### Computed volume per atom and band gap of crystals of space group P2/c

For 13 crystals of space group P2/c I ran HSE06 calculations in the unnamed code. The table gives the resulting volume per atom and band gap. The mean atomic mass is not a calculated result. It follows from the formula.

```
crystal,volume per atom (Å³),mean atomic mass (u),band gap (eV)
CaCuAuSn2,23.096,108,0.00
TaNb2In,19.455,120,0.00
MgWSe4,23.613,87,0.00
NiWSe4,18.747,93,0.00
MgWS4,20.433,56,0.40
AlGaCu2O4,10.470,36,2.95
CuWO4,10.985,52,3.07
NbTlO4,12.696,60,3.62
ZnMoO4,10.991,38,3.74
NbGaO4,10.551,38,4.75
NbInO4,12.013,45,4.87
TaInO4,12.064,60,5.34
YTaO4,12.258,56,5.76
```

Crystals with a larger volume per atom mostly have a higher mean atomic mass too. MgWSe4 and TaNb2In go against this. MgWSe4 has the larger volume per atom (23.613 Å³ against 19.455 Å³), yet its mean atomic mass is lower: 87 u against 120 u. In the series NbGaO4 10.551 Å³, NbInO4 12.013 Å³, NbTlO4 12.696 Å³, one element steps down its group, and the volume per atom rises at each step.